Table of crystals that contain tin with computed band gap and effective electron mass

We computed band gap and effective electron mass with r2SCAN in GPAW 26.7.0 for 7 crystals that contain tin, and the table gives the results. Before these calculations, the crystal structures were relaxed with a different method, r2SCAN+D3(BJ). Unlike the other columns, the mean atomic mass needs no calculation, since the formula fixes it.

| crystal | mean atomic mass (u) | band gap (eV) | electron mass (mₑ) |
|---|---|---|---|
| HfSnCl8 (P2) | 58.08 | 2.93 | 2.8 |
| HfSnCl8 (P-1) | 58.08 | 2.99 | 2.0 |
| Hf2SnS6 (C2/m) | 74.23 | 1.03 | 0.6 |
| HfSnS4 (P-3m1) | 70.91 | 1.39 | 0.5 |
| SiSnS4 (P3m1) | 45.84 | 1.19 | 0.5 |
| PtSnS4 (C2/m) | 73.67 | 1.02 | 0.4 |
| SnPbS4 (P3m1) | 75.69 | 0.81 | 0.4 |

The effective electron mass and the band gap tend to go up together: where the effective electron mass is larger, the band gap is mostly larger as well. The tendency does not hold for Hf2SnS6 compared with HfSnS4. Although the effective electron mass of Hf2SnS6 is larger, at 0.6 mₑ against 0.5 mₑ, its band gap of 1.03 eV is smaller than the 1.39 eV of HfSnS4. At one end of the band gap range we find HfSnCl8 (P-1) with 2.99 eV, and at the other end SnPbS4 with 0.81 eV.